Calculated shear modulus, minimum direct gap, maximum zone-centre phonon frequency without LO shift and bulk modulus for crystals of space group Cm

The unnamed code was used to calculate shear modulus, minimum direct gap, maximum zone-centre phonon frequency without LO shift and bulk modulus at the PBEsol level for 11 crystals of space group Cm, and the table reports the values obtained.

\begin{tabular}{lrrrr}
\hline
crystal & shear modulus (GPa) & minimum direct gap (eV) & max. phonon at Γ, no LO shift (cm⁻¹) & bulk modulus (GPa) \\
\hline
Ga5BP6 & 61.2 & 1.458 & 619.7 & 93.9 \\
MgZn3Se4 & 23.1 & 1.449 & 309.6 & 59.4 \\
Ga5InP6 & 48.4 & 1.347 & 385.2 & 81.2 \\
Y2ScAlN4 & 102.2 & 1.101 & 620.1 & 172.3 \\
Mg2Cd3Te3Se2 & 13.9 & 1.072 & 272.1 & 42.5 \\
Zn2CdTe2Se & 20.9 & 0.701 & 208.4 & 50.5 \\
AlIn2As2P & 32.5 & 0.618 & 406.9 & 64.8 \\
GaInN2 & 73.8 & 0.457 & 666.0 & 157.1 \\
ZnCd2Hg2S5 & 19.2 & 0.423 & 307.4 & 63.7 \\
In4AsP3 & 30.8 & 0.287 & 324.9 & 64.0 \\
ZnCd3HgSe5 & 17.1 & 0.185 & 208.6 & 53.8 \\
\hline
\end{tabular}

Crystals with a higher bulk modulus mostly have a higher maximum zone-centre phonon frequency without LO shift as well. Compare Ga5InP6 (bulk modulus 81.2 GPa, maximum zone-centre phonon frequency without LO shift 385.2 cm⁻¹) with AlIn2As2P (bulk modulus 64.8 GPa, maximum zone-centre phonon frequency without LO shift 406.9 cm⁻¹). Here the crystal with the higher bulk modulus has the lower maximum zone-centre phonon frequency without LO shift. Of the crystals in the table, 4 contain cadmium. Their mean maximum zone-centre phonon frequency without LO shift is 249.1 cm⁻¹, compared with 476.1 cm⁻¹ for the others. The highest maximum zone-centre phonon frequency without LO shift in the table belongs to GaInN2 (666.0 cm⁻¹), the lowest to Zn2CdTe2Se (208.4 cm⁻¹).